Films with (100) faces that contain oxygen: band gap and ionisation energy

We calculated band gap and ionisation energy for 8 films with (100) faces that contain oxygen with PBEsol, using VASP. The table gives the results.

```
crystal	crystal structure	film	band gap (eV)	ionisation energy (eV)
GaCuO2(100)	Pna2_1	8.0 Å	0.39	5.3
LaCuTeO(100)	P4/nmm	8.3 Å	1.14	3.2
LiMnPO4(100)	I-4	7.2 Å	1.61	5.7
TiO2(100)	rutile	11.5 Å	2.06	7.6
ScGa2InO6(100)	–	13 Å, Sc at the surface	2.38	6.5
ZrO2(100)	Pca2_1	10.5 Å	3.53	7.3
HfO2(100)	–	12 Å, O at the surface	3.97	7.7
SiO2(100)	rutile	14.7 Å	4.66	8.6
```

In most cases, the band gap increases as the ionisation energy does. Against this tendency, GaCuO2(100) has a higher ionisation energy than LaCuTeO(100) (5.3 eV against 3.2 eV) and still a smaller band gap (0.39 eV against 1.14 eV).

With almost equal ionisation energy, 7.6 eV for TiO2(100) and 7.7 eV for HfO2(100), the two differ clearly in band gap: 2.06 eV against 3.97 eV. Of the crystals listed, SiO2(100) has the highest ionisation energy (8.6 eV) and LaCuTeO(100) the lowest ionisation energy (3.2 eV).